# Calculated distance to the site's neighbours and change in volume per atom of point defects in crystals that contain oxygen

Below, 11 point defects in crystals that contain oxygen are listed together with their distance to the site's neighbours and change in volume per atom. All values were computed in SIESTA with revPBE.

<table>
<tr><th>crystal</th><th>crystal structure</th><th>defect</th><th>mean distance to neighbours (Å)</th><th>change in volume (%)</th></tr>
<tr><td>ZrTiPb2O6</td><td>P4mm</td><td>16.7% Cl</td><td>2.5014</td><td>43.5</td></tr>
<tr><td>MgZn4O5</td><td>R3m</td><td>25% Ga</td><td>2.0271</td><td>2.9</td></tr>
<tr><td>HfWO5</td><td>Pm</td><td>10% N</td><td>2.1003</td><td>2.7</td></tr>
<tr><td>TaNbO5</td><td>Pm</td><td>Zr-doped, cell of 28 atoms</td><td>2.1043</td><td>1.8</td></tr>
<tr><td>IrO2</td><td>P4_2/mnm</td><td>F-doped, cell of 24 atoms</td><td>2.1104</td><td>1.3</td></tr>
<tr><td>BaZr2PbO6</td><td>Pmm2</td><td>8.33% F</td><td>2.2565</td><td>0.6</td></tr>
<tr><td>TiO2</td><td>P4_2/mnm</td><td>N-doped, −1.2% biaxial strain in the (001) plane, cell of 24 atoms</td><td>1.9922</td><td>0.5</td></tr>
<tr><td>Ba2LaAg3O7</td><td>Pmmm</td><td>14.3% N</td><td>2.0330</td><td>0.3</td></tr>
<tr><td>ScSbO4</td><td>I-4</td><td>6.25% F</td><td>2.2426</td><td>-0.1</td></tr>
<tr><td>MgZnO2</td><td>P4/mmm</td><td>Li-doped, −1.5% biaxial strain in the (001) plane, cell of 32 atoms</td><td>2.1621</td><td>-0.5</td></tr>
<tr><td>Mn3O4</td><td>I4_1/amd</td><td>Cu-doped, cell of 28 atoms</td><td>2.0688</td><td>-2.1</td></tr>
</table>

A comparison of the distance to the site's neighbours and change in volume per atom columns reveals no consistent trend. The largest distance to the site's neighbours in the table belongs to ZrTiPb2O6 with 16.7% Cl (2.5014 Å), the smallest distance to the site's neighbours to N-doped TiO2 (1.9922 Å).